The following table holds calculated band gap, volume per atom, effective electron mass and density for 9 crystals of space group C2. The calculations used PBEsol and were run in VASP 6.6.1.

| crystal | band gap (eV) | volume per atom (Å³) | electron mass (mₑ) | density (g/cm³) |
|---|---|---|---|---|
| Ga3In2P5 | 1.22 | 22.05 | 0.09 | 4.47 |
| ScGa2InB4N8 | 2.48 | 8.78 | 0.51 | 5.37 |
| KCuH2O2 | 2.29 | 13.77 | 0.86 | 2.75 |
| MgHg2Se3 | 0.73 | 24.34 | 0.41 | 7.53 |
| GeC3O8 | 4.20 | 8.88 | 0.87 | 3.69 |
| TaNb3Ga4O16 | 3.14 | 10.61 | 1.06 | 6.49 |
| LaLuSi2O7 | 4.65 | 13.38 | 0.51 | 5.44 |
| HfSiGe2O8 | 4.33 | 16.96 | 0.58 | 3.91 |
| Ga3In5Se8 | 0.37 | 25.42 | 0.29 | 5.78 |

No crystal here exceeds Ga3In5Se8 in volume per atom, and none falls below ScGa2InB4N8. The volume per atom and the effective electron mass mostly move in opposite directions: crystals with a larger volume per atom usually show a smaller effective electron mass. KCuH2O2 and ScGa2InB4N8 depart from this pattern. The volume per atom is larger for KCuH2O2 (13.77 Å³) than for ScGa2InB4N8 (8.78 Å³), yet the effective electron mass of KCuH2O2, at 0.86 mₑ, is larger than the 0.51 mₑ found for ScGa2InB4N8.